### Properties of crystals that contain oxygen: mean nearest-neighbour distance, formation energy, density and band gap

This table gives calculated mean nearest-neighbour distance, formation energy, density and band gap for 10 crystals that contain oxygen. The calculations used r2SCAN+rVV10 and were run in the unnamed code.

| crystal | mean nearest-neighbour distance (Å) | formation energy (eV/atom) | density (g/cm³) | band gap (eV) |
|---|---|---|---|---|
| Sr2HfNbO6 (P4/mmm) | 2.19 | -3.390 | 6.69 | 0.00 |
| Sr2NbPbO6 (P4/mmm) | 2.21 | -2.543 | 6.50 | 0.00 |
| CdPbO3 (R-3) | 2.16 | -1.181 | 8.83 | 0.28 |
| Nb4Cu2O11 (C2/m) | 1.87 | -2.413 | 4.82 | 0.68 |
| WMo3O12 (P4) | 1.80 | -2.131 | 5.17 | 0.99 |
| Ca2PbO4 (Pbam) | 2.21 | -2.429 | 6.11 | 1.94 |
| CaTi2PbO6 (P4mm) | 2.00 | -3.028 | 6.07 | 2.36 |
| SiGe2SnO8 (Cmm2) | 1.84 | -2.110 | 6.11 | 2.72 |
| HfTi2GeO8 (Pmm2) | 1.89 | -2.949 | 6.05 | 2.81 |
| Ge2CO6 (C222) | 1.53 | -1.378 | 3.62 | 4.26 |

A larger mean nearest-neighbour distance tends to go with a higher density, although the relation is not strict. The tendency does not hold for Ca2PbO4 and CdPbO3: Ca2PbO4 has the larger mean nearest-neighbour distance of the two, 2.21 Å against 2.16 Å, but its density, 6.11 g/cm³, is lower than that of CdPbO3, 8.83 g/cm³. Taken as a group, the 4 crystals that contain lead average 6.88 g/cm³ in density. The others average 5.41 g/cm³.